### Listing of formation energy and volume per atom for crystals of space group P2/m that contain selenium

Runs with rev-vdW-DF2 in VASP 6.6.1 give the formation energy and volume per atom of 15 crystals of space group P2/m that contain selenium shown below. The calculations do not produce the mean atomic mass. The formula determines it.

```
crystal     mean atomic mass (u)  formation energy (eV/atom)  volume per atom (Å³)
BiSbTe2Se                    133                       −0.24                32.160
Sb4Te5Se                     120                       −0.16                31.813
ScSbTeSe2                     90                       −0.84                27.646
Sn2Se3S                       84                       −0.38                25.458
GeSn3Se8                      88                       −0.27                25.429
ZrHfSe4                       98                       −1.36                24.977
Zr2HfTaSe8                    98                       −1.20                24.069
Zr2HfNbSe8                    90                       −1.21                24.043
Zr2HfVSe8                     87                       −1.16                23.693
ZrHfNb2Se8                    91                       −1.07                23.045
ZrPdSe4                       86                       −0.74                22.591
TiPtSe4                       93                       −0.68                21.650
PtMoSe4                      101                       −0.26                21.191
PdPtSe4                      103                       −0.34                20.226
NbFeSe2S2                     62                       −0.68                18.697
```

Of all entries, NbFeSe2S2 shows the smallest volume per atom, 18.697 Å³, and BiSbTe2Se the largest volume per atom, 32.160 Å³. No clear trend links volume per atom to mean atomic mass in this table. Replacing one element by the next one down its group raises the volume per atom each time: Zr2HfVSe8 23.693 Å³, Zr2HfNbSe8 24.043 Å³, Zr2HfTaSe8 24.069 Å³.